### Density and volume per atom for a set of crystals of space group P4/mmm

We calculate the density and volume per atom of 12 crystals of space group P4/mmm. We use PBE and run the calculations in VASP 6.6.1. The table below shows the results. The mean atomic mass is not a calculated result. It follows from the formula alone.

<table>
<tr><th>crystal</th><th>density (g/cm³)</th><th>mean atomic mass (u)</th><th>volume per atom (Å³)</th></tr>
<tr><td>Li3S2</td><td>1.1</td><td>17.0</td><td>24.7</td></tr>
<tr><td>MgBe2SeS2</td><td>1.8</td><td>30.9</td><td>28.5</td></tr>
<tr><td>Ca3H2C</td><td>2.2</td><td>22.4</td><td>16.8</td></tr>
<tr><td>Ca4Dy</td><td>2.6</td><td>64.6</td><td>40.8</td></tr>
<tr><td>Na4TmSb</td><td>2.7</td><td>63.8</td><td>39.3</td></tr>
<tr><td>Ga5InP6</td><td>5.0</td><td>54.1</td><td>18.0</td></tr>
<tr><td>RbRuB2</td><td>6.0</td><td>52.0</td><td>14.5</td></tr>
<tr><td>PTe3</td><td>6.8</td><td>103.4</td><td>25.1</td></tr>
<tr><td>Be2Pt</td><td>8.9</td><td>71.0</td><td>13.2</td></tr>
<tr><td>TaTlH4</td><td>9.1</td><td>64.9</td><td>11.8</td></tr>
<tr><td>TaTlO4</td><td>10.7</td><td>74.9</td><td>11.6</td></tr>
<tr><td>IrB3</td><td>10.9</td><td>56.2</td><td>8.5</td></tr>
</table>

Crystals with a larger volume per atom mostly have a lower density. An exception is Ca4Dy against Li3S2: Ca4Dy has the larger volume per atom of the two (40.8 Å³ against 24.7 Å³), yet its density of 2.6 g/cm³ is higher than that of Li3S2 (1.1 g/cm³). Why is Ca4Dy denser than Li3S2 when its atoms take more room? The mean atomic mass of Ca4Dy is 64.6 u, while that of Li3S2 is 17.0 u. Since density is mass divided by volume per atom, this larger mass outweighs the larger volume. The volume per atom ranges from 8.5 Å³ for IrB3 to 40.8 Å³ for Ca4Dy. The volume per atom of Li3S2 is 24.7 Å³. The volume per atom of PTe3 is 25.1 Å³, nearly the same. Yet the density is 1.1 g/cm³ for Li3S2 and 6.8 g/cm³ for PTe3. Volumes from PBE are usually slightly larger than measured, and densities are therefore slightly too low.